Computed work function and maximum atomic spin moment of films that contain manganese

For this part of the report, 7 films that contain manganese were calculated with optB86b-vdW in VASP 6.6.1, and their work function and maximum atomic spin moment are given in the table. Before these calculations, all structures had been relaxed with PBEsol.

| crystal | crystal structure | film | work function (eV) | max. spin moment of an atom (μB) |
|---|---|---|---|---|
| MnAlGe(100) | – | 8 Å, Mn at the surface | 4.7 | 2.54 |
| MnAl2Co(110) | – | 8 Å, Al at the surface | 4.8 | 2.77 |
| MnCo(110) | CsCl type | 4.0 Å | 4.9 | 2.91 |
| MnTe(11-20) | wurtzite | 6.6 Å | 4.9 | 4.27 |
| MnFeCoPt(110) | P4mm | 8.0 Å | 5.0 | 3.78 |
| MnFeCo2(010) | – | 8 Å, Mn at the surface | 5.0 | 3.17 |
| MnPt3(111) | Cu3Au type | 11.2 Å | 5.4 | 3.87 |

When the crystals were compared, those with a larger maximum atomic spin moment mostly also had a larger work function. MnTe(11-20) and MnFeCoPt(110) went against this. With 4.27 μB, MnTe(11-20) had a larger maximum atomic spin moment than MnFeCoPt(110), which had 3.78 μB. Even so, the work function of MnTe(11-20), 4.9 eV, was smaller than that of MnFeCoPt(110), 5.0 eV. MnTe(11-20) came out with the largest maximum atomic spin moment, 4.27 μB, and MnAlGe(100) with the smallest maximum atomic spin moment, 2.54 μB.